**A table of films that contain antimony and their mean nearest-neighbour distance and surface energy**

Here are 14 films that contain antimony with their mean nearest-neighbour distance and surface energy. None of these numbers were measured. They come from MACE-MPA-0 calculations run in MACE.

```
crystal             crystal structure    film  mean nearest-neighbour distance (Å)  surface energy (J/m²)
Li2TaSbO6(11-20)                  R-3   7.8 Å                               1.9334                  1.175
Al3Ga2SbAs4(11-20)                R3m   8.1 Å                               2.4753                  0.550
Ga3InSb2AsP(010)                   Cm   8.4 Å                               2.4882                  0.429
MnCoSb4(110)                     P2/m   8.6 Å                               2.5204                  0.700
AlIn2SbP2(010)                   Imm2  10.6 Å                               2.5232                  0.539
FeSb2(010)                       Pnnm  16.3 Å                               2.5413                  0.883
NiSb2(010)                       Pnnm  15.9 Å                               2.5428                  0.603
Al3Ga2Sb4As(11-20)                R3m   8.6 Å                               2.6021                  0.471
Al2InSb2As(100)                 I-4m2   8.6 Å                               2.6057                  0.448
SbAs(11-20)                       R3m  10.1 Å                               2.6512                  0.485
In3Sb2As(11-20)                  P3m1   9.0 Å                               2.7482                  0.385
SrZn2Sb2(11-20)                 P-3m1   9.0 Å                               2.8220                  0.466
MgAgSb(100)                    P4/nmm   8.9 Å                               2.8350                  0.426
SnSb(100)                       I-4m2   6.0 Å                               3.0791                  0.235
```

SnSb(100) has the largest mean nearest-neighbour distance in the table, at 3.0791 Å. Li2TaSbO6(11-20) has the smallest, at 1.9334 Å. There is a clear trend. A larger mean nearest-neighbour distance tends to come with a lower surface energy. A few crystals may break it. Not every crystal fits. NiSb2(010) has a larger mean nearest-neighbour distance than Ga3InSb2AsP(010), 2.5428 Å against 2.4882 Å. Yet its surface energy is higher, 0.603 J/m² against 0.429 J/m².